## Films that contain tin: minimum direct gap and electron affinity

Calculated minimum direct gap and electron affinity are tabulated for 11 films that contain tin. Calculations were done with LDA in CP2K 2026.2. A separate r2SCAN relaxation preceded these calculations.

| crystal | crystal structure | film | minimum direct gap (eV) | electron affinity (eV) |
|---|---|---|---|---|
| SiSn(11-20) | wurtzite | 6.3 Å, H-capped | 2.38 | 3.1 |
| Si3GeSn2(100) | Imm2 | 6.1 Å, H-capped | 0.89 | 3.6 |
| Ge3Sn(10-10) | P-3m1 | 10.8 Å, H-capped | 0.29 | 3.7 |
| Sn2Pb3Se4S(11-20) | R3m | 8.5 Å | 0.96 | 3.8 |
| Si3Sn(100) | P2/m | 11.4 Å, H-capped | 0.66 | 4.0 |
| GeSn5C4(11-20) | R3m | 7.5 Å | 0.54 | 4.3 |
| Cs2SnCl6(111) | Fm-3m | 11.9 Å | 2.63 | 4.3 |
| MgSnAs2(110) | I-42d | 6.5 Å | 0.54 | 4.7 |
| Cs2SnBr6(111) | Fm-3m | 18.7 Å | 1.35 | 5.1 |
| SnSeS(110) | Imma | 8.0 Å | 0.58 | 5.4 |
| ZnSnO3(0001) | R-3 | 18.7 Å | 1.66 | 5.6 |

ZnSnO3(0001) has the largest electron affinity in the table, at 5.6 eV. SiSn(11-20) has the smallest, at 3.1 eV. Knowing the minimum direct gap of a crystal here says little about its electron affinity.